# Density of states near the Fermi level and work function of films with (010) faces

We calculated the density of states near the Fermi level and work function of 13 films with (010) faces with revPBE in SIESTA 5.4.2. The table gives the values. Before these calculations, the structures were relaxed with PBEsol.

```json
[
  {"crystal": "Hf3TiN2(010)", "crystal structure": "Amm2", "film": "3.7 Å", "DOS within 0.2 eV of the Fermi level (states/eV per atom)": 0.93, "work function (eV)": 3.182},
  {"crystal": "Mn2CoNiP2(010)", "crystal structure": "P2_1/m", "film": "5.1 Å", "DOS within 0.2 eV of the Fermi level (states/eV per atom)": 0.68, "work function (eV)": 4.253},
  {"crystal": "RhPbBi(010)", "crystal structure": "Ima2", "film": "10.1 Å", "DOS within 0.2 eV of the Fermi level (states/eV per atom)": 0.66, "work function (eV)": 3.590},
  {"crystal": "Ni2SiGe(010)", "crystal structure": "Pmc2_1", "film": "5.6 Å", "DOS within 0.2 eV of the Fermi level (states/eV per atom)": 0.65, "work function (eV)": 4.002},
  {"crystal": "ZrPtSi2(010)", "crystal structure": "Pmc2_1", "film": "13.8 Å", "DOS within 0.2 eV of the Fermi level (states/eV per atom)": 0.63, "work function (eV)": 2.284},
  {"crystal": "Ca2CuO3(010)", "crystal structure": "Immm", "film": "3.8 Å", "DOS within 0.2 eV of the Fermi level (states/eV per atom)": 0.62, "work function (eV)": 3.499},
  {"crystal": "PtGe2(010)", "crystal structure": "Pnnm", "film": "9.3 Å", "DOS within 0.2 eV of the Fermi level (states/eV per atom)": 0.58, "work function (eV)": 4.435},
  {"crystal": "Al2CoNi(010)", "crystal structure": "Pmc2_1", "film": "9.8 Å", "DOS within 0.2 eV of the Fermi level (states/eV per atom)": 0.53, "work function (eV)": 3.938},
  {"crystal": "CoNiSiGe(010)", "crystal structure": "Pmc2_1", "film": "5.8 Å", "DOS within 0.2 eV of the Fermi level (states/eV per atom)": 0.49, "work function (eV)": 3.869},
  {"crystal": "PtIrSiGe(010)", "crystal structure": "P2_1/m", "film": "3.6 Å", "DOS within 0.2 eV of the Fermi level (states/eV per atom)": 0.44, "work function (eV)": 4.509},
  {"crystal": "Pt2SiGe(010)", "crystal structure": "P2_1/m", "film": "7.3 Å", "DOS within 0.2 eV of the Fermi level (states/eV per atom)": 0.38, "work function (eV)": 4.539},
  {"crystal": "Si4GeC(010)", "crystal structure": "Imm2", "film": "7.3 Å", "DOS within 0.2 eV of the Fermi level (states/eV per atom)": 0.20, "work function (eV)": 4.590},
  {"crystal": "Ag2Te(010)", "crystal structure": "P2_1/c", "film": "8.8 Å", "DOS within 0.2 eV of the Fermi level (states/eV per atom)": 0.08, "work function (eV)": 4.486}
]
```

The density of states near the Fermi level and the work function mostly ran in opposite directions: crystals with a higher density of states near the Fermi level generally showed a smaller work function. Comparing Mn2CoNiP2(010) with Ca2CuO3(010) went against the tendency: the density of states near the Fermi level of Mn2CoNiP2(010) was higher (0.68 states/eV per atom against 0.62 states/eV per atom), yet its work function was larger (4.253 eV against 3.499 eV).

For ZrPtSi2(010) and Ca2CuO3(010), the density of states near the Fermi level was almost the same (0.63 states/eV per atom and 0.62 states/eV per atom), while the work function was clearly different (2.284 eV and 3.499 eV). The density of states near the Fermi level ranged from 0.08 states/eV per atom for Ag2Te(010) to 0.93 states/eV per atom for Hf3TiN2(010), so these two crystals had the lowest and the highest density of states near the Fermi level in the set.